**Table of band gaps for crystals that contain selenium**

For 11 crystals that contain selenium I computed the band gaps using MS2 as implemented in GPAW. The values are collected below. I used structures relaxed with r2SCAN as input for these calculations. The mean atomic mass is not a result of the calculations. It follows directly from the formula.

```json
[
  {"crystal": "CdSe (NiAs type)", "band gap (eV)": 0.3, "mean atomic mass (u)": 95.7},
  {"crystal": "Rb2Pt3Se4 (Fmmm)", "band gap (eV)": 1.2, "mean atomic mass (u)": 119.1},
  {"crystal": "Sn4TeSeS2 (C2/m)", "band gap (eV)": 0.0, "mean atomic mass (u)": 93.2},
  {"crystal": "CsYHgSe3 (Cmcm)", "band gap (eV)": 1.8, "mean atomic mass (u)": 109.9},
  {"crystal": "TlSe (NiAs type)", "band gap (eV)": 0.0, "mean atomic mass (u)": 141.7},
  {"crystal": "CdSe (rock salt)", "band gap (eV)": 0.0, "mean atomic mass (u)": 95.7},
  {"crystal": "Cs2Y2Hg2SeS5 (Amm2)", "band gap (eV)": 2.2, "mean atomic mass (u)": 90.3},
  {"crystal": "LiNbSe3 (C2/c)", "band gap (eV)": 0.0, "mean atomic mass (u)": 67.4},
  {"crystal": "FeSe2 (Pnnm)", "band gap (eV)": 1.1, "mean atomic mass (u)": 71.3},
  {"crystal": "Cs2Pd3Se4 (Fmmm)", "band gap (eV)": 1.3, "mean atomic mass (u)": 100.1},
  {"crystal": "ZrWSn2Se4S4 (C2/m)", "band gap (eV)": 0.0, "mean atomic mass (u)": 79.7}
]
```

I see no clear relation between the mean atomic mass and the band gap in this table. I get a mean band gap of 1.8 eV for the 3 crystals that contain caesium and 0.3 eV for the remaining ones.